Volume per atom, minimum direct gap, formation energy and density for a set of crystals that contain zinc

Calculations with LDA in VASP provided the volume per atom, minimum direct gap, formation energy and density of the 11 crystals that contain zinc in the table.

| crystal | structure | volume per atom (Å³) | minimum direct gap (eV) | formation energy (eV/atom) | density (g/cm³) |
|---|---|---|---|---|---|
| Mg3Zn5O8 | Amm2 | 11.455 | 1.488 | −2.19 | 4.782 |
| NaZnCO3F | P-6m2 | 10.729 | 2.108 | −1.95 | 3.701 |
| ZnSnO2 | P4mm | 16.055 | 1.764 | −1.40 | 5.588 |
| Cs2ZnS2 | Ibam | 29.572 | 2.837 | −1.20 | 4.440 |
| ZnAlGaS4 | I-4 | 19.758 | 2.864 | −0.97 | 3.486 |
| ZrZnCu2S4 | I-42m | 18.854 | 1.069 | −0.88 | 4.535 |
| Zn2Cd2SeS3 | Pmm2 | 21.981 | 1.041 | −0.72 | 5.012 |
| Mg3ZnTe4 | P-43m | 31.110 | 1.856 | −0.71 | 4.328 |
| MgZn3Sn2Se6 | P31m | 26.031 | 0.626 | −0.50 | 4.953 |
| MgZnCdHg3Te6 | P1 | 32.123 | 0.177 | −0.32 | 6.761 |
| ZnCu2SiTe4 | I-42m | 25.377 | 0.267 | −0.13 | 5.979 |

A larger volume per atom is mostly accompanied by a higher formation energy in this table. Compared with Zn2Cd2SeS3, Cs2ZnS2 has a larger volume per atom (29.572 Å³ against 21.981 Å³) and nevertheless a lower formation energy (−1.20 eV/atom against −0.72 eV/atom).